I ran LDA calculations in Quantum ESPRESSO for 14 films with (11-20) faces, and the table below gives the density of states near the Fermi level and work function that came out of them. Before these calculations, the structures were relaxed with PBEsol.

```json
[
  {"crystal": "AlCo(11-20)", "crystal structure": "R-3m", "film": "9.4 Å", "DOS within 0.2 eV of the Fermi level (states/eV per atom)": 1.053, "work function (eV)": 4.40},
  {"crystal": "Y2C(11-20)", "crystal structure": "–", "film": "7 Å, Y at the surface", "DOS within 0.2 eV of the Fermi level (states/eV per atom)": 0.924, "work function (eV)": 2.94},
  {"crystal": "NbVC(11-20)", "crystal structure": "P3m1", "film": "7.5 Å", "DOS within 0.2 eV of the Fermi level (states/eV per atom)": 0.775, "work function (eV)": 3.75},
  {"crystal": "ZrMoN2(11-20)", "crystal structure": "P-6m2", "film": "4.4 Å", "DOS within 0.2 eV of the Fermi level (states/eV per atom)": 0.751, "work function (eV)": 3.92},
  {"crystal": "ZrWC(11-20)", "crystal structure": "P3m1", "film": "7.8 Å", "DOS within 0.2 eV of the Fermi level (states/eV per atom)": 0.711, "work function (eV)": 3.62},
  {"crystal": "HfMoN2(11-20)", "crystal structure": "P-6m2", "film": "10.8 Å", "DOS within 0.2 eV of the Fermi level (states/eV per atom)": 0.598, "work function (eV)": 3.51},
  {"crystal": "PdTe(11-20)", "crystal structure": "–", "film": "10 Å, Pd at the surface", "DOS within 0.2 eV of the Fermi level (states/eV per atom)": 0.595, "work function (eV)": 4.91},
  {"crystal": "ZnAu2Pd3(11-20)", "crystal structure": "–", "film": "8 Å, Zn at the surface", "DOS within 0.2 eV of the Fermi level (states/eV per atom)": 0.565, "work function (eV)": 4.97},
  {"crystal": "TaMoCN(11-20)", "crystal structure": "P-6m2", "film": "10.8 Å", "DOS within 0.2 eV of the Fermi level (states/eV per atom)": 0.463, "work function (eV)": 3.75},
  {"crystal": "Mn2Al3B10(11-20)", "crystal structure": "–", "film": "8 Å, Mn at the surface", "DOS within 0.2 eV of the Fermi level (states/eV per atom)": 0.351, "work function (eV)": 5.77},
  {"crystal": "Al3NiCu(11-20)", "crystal structure": "P3m1", "film": "8.1 Å", "DOS within 0.2 eV of the Fermi level (states/eV per atom)": 0.326, "work function (eV)": 4.85},
  {"crystal": "PtTeSe(11-20)", "crystal structure": "P3m1", "film": "9.8 Å", "DOS within 0.2 eV of the Fermi level (states/eV per atom)": 0.297, "work function (eV)": 4.99},
  {"crystal": "AlB2(11-20)", "crystal structure": "P6/mmm", "film": "6.0 Å", "DOS within 0.2 eV of the Fermi level (states/eV per atom)": 0.234, "work function (eV)": 5.05},
  {"crystal": "Si3C(11-20)", "crystal structure": "P3m1", "film": "11.8 Å", "DOS within 0.2 eV of the Fermi level (states/eV per atom)": 0.183, "work function (eV)": 4.76}
]
```

No crystal in the table has a density of states near the Fermi level above that of AlCo(11-20), which is 1.053 states/eV per atom, or below that of Si3C(11-20), which is 0.183 states/eV per atom. The density of states near the Fermi level and the work function broadly run against each other here, so that a higher density of states near the Fermi level usually comes with a smaller work function.

Not every pair fits, though. AlCo(11-20) has a density of states near the Fermi level of 1.053 states/eV per atom and HfMoN2(11-20) one of 0.598 states/eV per atom, so AlCo(11-20) is the one with the higher density of states near the Fermi level, and still its work function of 4.40 eV is larger than the 3.51 eV of HfMoN2(11-20). Although the density of states near the Fermi level of HfMoN2(11-20) (0.598 states/eV per atom) is close to that of PdTe(11-20) (0.595 states/eV per atom), the two crystals are quite far apart in work function, with 3.51 eV against 4.91 eV.